We ran PBE calculations in VASP for 14 crystals that contain selenium. The table shows the resulting densities. The mean atomic mass is not a calculated result. It follows from the formula.

| crystal | structure | density (g/cm³) | mean atomic mass (u) |
|---|---|---|---|
| Tl2Se | P4/mmm | 6.979 | 162.6 |
| Pb4Te3Se | Pm-3m | 7.833 | 161.3 |
| PbSe | I4_1md | 7.849 | 143.1 |
| GaBiTe2Se | P4/mmm | 5.997 | 122.6 |
| BiSe4 | P-43m | 6.136 | 105.0 |
| CdSe | Pm-3n | 4.290 | 95.7 |
| GeSn5Se6 | P4/mmm | 5.834 | 95.0 |
| SbSe5 | P4/mmm | 4.069 | 86.1 |
| Ge3SbSe | P4/mmm | 5.168 | 83.7 |
| MgCd2Se3 | P-4m2 | 4.929 | 81.0 |
| Ge2Se3 | R-3m | 5.286 | 76.4 |
| SiSe3 | Cu3Au type | 5.484 | 66.2 |
| Si3Se2 | R-3m | 4.018 | 48.4 |
| Mg4Se | P6/mmm | 1.672 | 35.2 |

In this table, mean atomic mass and density tend to rise together. The tendency does not hold for CdSe compared with SiSe3. CdSe has the higher mean atomic mass, 95.7 u against 66.2 u. Its density of 4.290 g/cm³ is still lower than the 5.484 g/cm³ of SiSe3.

The atoms of CdSe are heavier than those of SiSe3. Even so, CdSe is less dense. Each atom of CdSe takes up 37.04 Å³, while each atom of SiSe3 takes up 20.06 Å³. The larger volume per atom fully accounts for the lower density. Another exception is SbSe5 compared with Ge2Se3. The higher mean atomic mass belongs to SbSe5, with 86.1 u versus 76.4 u for Ge2Se3. The density of SbSe5 is still lower, at 4.069 g/cm³ versus 5.286 g/cm³ for Ge2Se3. Ge2Se3 has the lighter atoms of the two. It is still the denser one. The atoms of SbSe5 each occupy 35.14 Å³, compared with 24.01 Å³ for Ge2Se3. The extra room per atom is the whole reason SbSe5 is less dense. The highest density in the table belongs to PbSe, at 7.849 g/cm³. The lowest belongs to Mg4Se, at 1.672 g/cm³.